The table lists the mean nearest-neighbour distance, shear modulus, elastic constant C11 and density of 10 crystals that contain carbon, calculated with PET-OMAD-S in UPET.

```
crystal            mean nearest-neighbour distance (Å)  shear modulus (GPa)  C11 (GPa)  density (g/cm³)
Hf5C2N3 (R-3m)                                    2.26                166.6     462.33             13.6
TaVWC2 (R3m)                                      2.10                125.3     456.72             13.0
TaNb2WC4 (R3m)                                    2.19                143.0     480.60             11.5
Zr2HfCN2 (I4/mmm)                                 2.27                147.4     429.14              9.3
Zr2HfC3 (I4/mmm)                                  2.32                145.8     416.55              8.7
Zr2CN (P4/mmm)                                    2.30                152.6     427.07              7.1
Ta3Si5C8 (P-4)                                    1.94                 83.8     292.42              6.9
Ge4PbC3 (P3m1)                                    1.98                 56.6     162.41              6.9
Zr3CN (R3c)                                       2.26                 98.9     282.14              6.8
Nb2Ge2SnC (I-4m2)                                 2.35                 20.0      95.77              6.4
```

Compared pair by pair, the crystal whose shear modulus is higher usually has the higher elastic constant C11 too. The tendency does not hold for Zr2CN and TaNb2WC4. Although Zr2CN has a higher shear modulus (152.6 GPa against 143.0 GPa), its elastic constant C11 of 427.07 GPa is lower than the 480.60 GPa of TaNb2WC4.

Hf5C2N3 has the highest shear modulus in the table, 166.6 GPa, and Nb2Ge2SnC has the lowest shear modulus, 20.0 GPa. Averaged over the 3 crystals that contain hafnium, the shear modulus is 153.3 GPa. For the rest it is 97.2 GPa.